**Calculated substitution energy and density of states near the Fermi level for point defects in crystals that contain nitrogen**

Table of substitution energy and density of states near the Fermi level, calculated with r2SCAN in the unnamed plane-wave code, covering 17 point defects in crystals that contain nitrogen.

| crystal | crystal structure | defect | substitution energy (eV) | DOS within 0.4 eV of the Fermi level (states/eV per atom) |
|---|---|---|---|---|
| In8As5N3 | I-4m2 | S-doped, cell of 32 atoms | -1.4 | 0.09 |
| Ga2AsN | R3m | Sn-doped, cell of 28 atoms | 0.4 | 0.13 |
| NbN | WC type | Co-doped, cell of 36 atoms | 3.9 | 0.15 |
| Ti4C3N | R-3m | B-doped, cell of 32 atoms | 2.9 | 0.17 |
| Hf2CN | P-3m1 | Ti-doped, cell of 36 atoms | 0.4 | 0.28 |
| ZrHfN2 | P-1 | Sc-doped, cell of 32 atoms | -0.8 | 0.29 |
| HfN | rock salt | Re-doped, cell of 32 atoms | 4.9 | 0.30 |
| Ti2CN | R-3m | F-doped, cell of 28 atoms | -0.9 | 0.32 |
| Ta3CN2 | R32 | Mo-doped, cell of 24 atoms | 0.5 | 0.38 |
| MoN | P6_3/mmc | Pt-doped, cell of 32 atoms | 4.5 | 0.40 |
| Zr2Ti3N5 | R-3m | Sn-doped, cell of 40 atoms | 6.7 | 0.40 |
| ZrHfTi2N4 | C2/m | V-doped, cell of 32 atoms | 1.6 | 0.40 |
| Ti2AlN | P6_3/mmc | Si-doped, cell of 32 atoms | -0.1 | 0.42 |
| Hf8CN4 | R-3m | O-doped, cell of 26 atoms | -0.9 | 0.43 |
| WN | wurtzite | P-doped, cell of 36 atoms | -0.2 | 0.49 |
| TaMoN2 | P-6 | V-doped, cell of 36 atoms | -2.0 | 0.49 |
| W2MoN3 | P3m1 | In-doped, cell of 48 atoms | 2.3 | 0.59 |

The substitution energy does not follow the density of states near the Fermi level in any obvious way across these crystals.